**Summary of densities for crystals of space group Pmm2 that contain nickel**

Below are the densities of 8 crystals of space group Pmm2 that contain nickel, as calculated using EAM in LAMMPS 22 Jul 2025. The mean atomic mass column comes from the formula alone and involves no calculation.

| crystal | density (g/cm³) | mean atomic mass (u) |
|---|---|---|
| Co2NiCuPt2 | 14.454 | 105.04 |
| Co6NiPt | 11.072 | 75.92 |
| Fe2Co3Ni | 8.556 | 57.86 |
| Fe2CoNi3Pt2 | 13.019 | 92.11 |
| FeCoNi | 8.557 | 57.82 |
| Fe3Ni5 | 8.576 | 57.62 |
| CoNi2Cu | 8.913 | 59.97 |
| FeCoNiPd | 9.467 | 69.97 |

The density ranges from 8.556 g/cm³ for Fe2Co3Ni to 14.454 g/cm³ for Co2NiCuPt2. Crystals whose mean atomic mass is higher mostly show a higher density as well. Compare Fe2Co3Ni with Fe3Ni5: mean atomic mass 57.86 u against 57.62 u, density 8.556 g/cm³ against 8.576 g/cm³. Here the higher mean atomic mass comes with a lower density, contrary to the tendency. The 3 crystals that contain platinum have a mean density of 12.848 g/cm³, against 8.814 g/cm³ for the remainder.